We calculated the volume per atom and band gap of 9 crystals of two elements with B1WC. The calculations used VASP. The table gives the results. The mean atomic mass is not a calculated result. It follows from the formula.

| crystal | structure | volume per atom (Å³) | band gap (eV) | mean atomic mass (u) |
|---|---|---|---|---|
| InN | zinc blende | 15.22 | 0.6 | 64.41 |
| CdO | wurtzite | 16.06 | 0.9 | 64.20 |
| GaSb | zinc blende | 28.03 | 0.9 | 95.74 |
| CdTe | zinc blende | 34.00 | 1.5 | 120.00 |
| CdTe | wurtzite | 33.93 | 1.6 | 120.00 |
| ZnO | wurtzite | 11.70 | 2.2 | 40.69 |
| SiC | P4_2/mnm | 10.65 | 3.0 | 20.05 |
| SiC | P6_3mc | 10.22 | 3.2 | 20.05 |
| ScN | zinc blende | 14.19 | 3.6 | 29.48 |

CdTe (zinc blende) has the largest volume per atom, 34.00 Å³. SiC (P6_3mc) has the smallest volume per atom, 10.22 Å³. Volume per atom and mean atomic mass mostly rise together. A larger volume per atom usually comes with a higher mean atomic mass.

An exception is CdO. Its volume per atom of 16.06 Å³ is larger than the 15.22 Å³ of InN. Its mean atomic mass of 64.20 u is lower than the 64.41 u of InN. The 3 crystals that contain cadmium have a mean volume per atom of 28.00 Å³. The others have a mean of 15.00 Å³.